The table lists 12 tin-doped crystals that contain antimony with their change in volume per atom and distance to the site's neighbours. We calculate all values with PBEsol in VASP 6.6.1.

```
crystal    crystal structure                                                                 defect  change in volume (%)  mean distance to neighbours (Å)
FeSbO3                   R3c                                             Sn-doped, cell of 30 atoms                -2.606                            2.131
AlIn5Sb6                Pmm2                                             Sn-doped, cell of 24 atoms                -0.327                            2.726
CaZn2Sb2               P-3m1                                             Sn-doped, cell of 30 atoms                -0.315                            2.645
MgZrSb2                 R-3m                                             Sn-doped, cell of 28 atoms                -0.279                            2.947
Ga3SbS4               I4/mmm                                             Sn-doped, cell of 32 atoms                -0.119                            2.720
Al3Sb2As                P3m1                                             Sn-doped, cell of 36 atoms                -0.086                            2.622
Mg3Sb2                 P-3m1                                             Sn-doped, cell of 30 atoms                -0.024                            2.911
AlSb                wurtzite  Sn-doped, −0.75% biaxial strain in the (0001) plane, cell of 36 atoms                 0.225                            2.629
AlInSbP                  R3m                                             Sn-doped, cell of 28 atoms                 1.572                            2.691
Rb3Sb               P6_3/mmc                                             Sn-doped, cell of 24 atoms                 1.907                            3.964
AlGa2SbP2               P3m1                                             Sn-doped, cell of 24 atoms                 2.531                            2.553
AlGa2Sb3                  Pm                                             Sn-doped, cell of 24 atoms                 2.888                            2.837
```

In this table the distance to the site's neighbours and the change in volume per atom show no clear relation. The change in volume per atom ranges from -2.606 % for Sn-doped FeSbO3 to 2.888 % for Sn-doped AlGa2Sb3.